The table below lists the volume per atom and density of 13 crystals of three elements, calculated with LDA in Quantum ESPRESSO 7.5. The mean atomic mass needs no calculation, since it follows from the formula alone.

| crystal | volume per atom (Å³) | density (g/cm³) | mean atomic mass (u) |
|---|---|---|---|
| MgTiO3 (R3c) | 9.851 | 4.051 | 24 |
| TiNb5N6 (R32) | 10.068 | 8.198 | 50 |
| BPO4 (I-4) | 10.219 | 2.865 | 18 |
| Co2IrSi3 (P4/mmm) | 11.055 | 9.872 | 66 |
| V6PN2 (P-31m) | 11.337 | 5.934 | 41 |
| Nb4P3C (P3m1) | 14.275 | 6.930 | 60 |
| NbCoSn (half-Heusler) | 16.645 | 8.997 | 90 |
| ScNiSb (half-Heusler) | 17.741 | 7.033 | 75 |
| ZrTiS4 (I-4m2) | 20.370 | 3.632 | 45 |
| La2ScTa (Pmm2) | 24.536 | 8.522 | 126 |
| Al2SbAs (Pmn2_1) | 25.219 | 4.126 | 63 |
| BaMg2As2 (P-3m1) | 25.672 | 4.344 | 67 |
| Pb2TeS (P4/mmm) | 28.849 | 8.261 | 144 |

Of the crystals in the table, Pb2TeS has the largest volume per atom (28.849 Å³) and MgTiO3 the smallest volume per atom (9.851 Å³). Crystals with a higher mean atomic mass tend to have a larger volume per atom as well, although the trend is not perfect. Compare Co2IrSi3 with ZrTiS4: Co2IrSi3 has the higher mean atomic mass (66 u against 45 u) but the smaller volume per atom (11.055 Å³ against 20.370 Å³). With a mean atomic mass of 66 u, Co2IrSi3 is very close to BaMg2As2 (67 u), but the volume per atom differs markedly between the two (11.055 Å³ against 25.672 Å³). Of the crystals in the table, 3 contain phosphorus. Their mean volume per atom is 11.944 Å³, whereas that of the rest is 19.001 Å³.